We calculated the densities of states near the Fermi level of 10 crystals that contain oxygen with RPBE+U, running the calculations in VASP 6.6.1. The table gathers the results. The geometry of each crystal comes from an earlier relaxation with PBEsol, a separate method. The mean atomic mass is listed for convenience. It is taken from the formula, not from the calculations.

\begin{tabular}{lrrr}
\hline
crystal & structure & DOS within 0.2 eV of the Fermi level (states/eV per atom) & mean atomic mass (u) \\
\hline
Sr2TiNbO6 & Fm-3m & 0.210 & 41.20 \\
Ba2MnHgO4 & P4/mmm & 0.145 & 74.27 \\
Ba2CdHgO4 & P4/mmm & 0.144 & 81.46 \\
Ba2FeHgO4 & P4/mmm & 0.125 & 74.39 \\
Ba2CuHgO4 & P4/mmm & 0.088 & 75.35 \\
Ba2CoHgO4 & P4/mmm & 0.219 & 74.77 \\
HfVO4 & I-4m2 & 0.575 & 48.90 \\
CrSnO3 & R3c & 0.441 & 43.74 \\
HfWO4 & I-4m2 & 0.428 & 71.05 \\
TiBO3 & R-3c & 0.591 & 21.33 \\
\hline
\end{tabular}

Start by finding the ends of the range. TiBO3 has the highest density of states near the Fermi level in the table, 0.591 states/eV per atom, and Ba2CuHgO4 has the lowest density of states near the Fermi level, 0.088 states/eV per atom. A crystal with a higher mean atomic mass will, more often than not, have a lower density of states near the Fermi level. Ba2CoHgO4 and Ba2MnHgO4 run against this tendency. Ba2CoHgO4 has the higher mean atomic mass of the two (74.77 u and 74.27 u), while its density of states near the Fermi level is higher (0.219 states/eV per atom and 0.145 states/eV per atom). We can also point to HfVO4 and Sr2TiNbO6 as an exception. The values of mean atomic mass are 48.90 u and 41.20 u, so HfVO4 has the higher mean atomic mass. Its density of states near the Fermi level, though, is higher than that of Sr2TiNbO6, with 0.575 states/eV per atom against 0.210 states/eV per atom.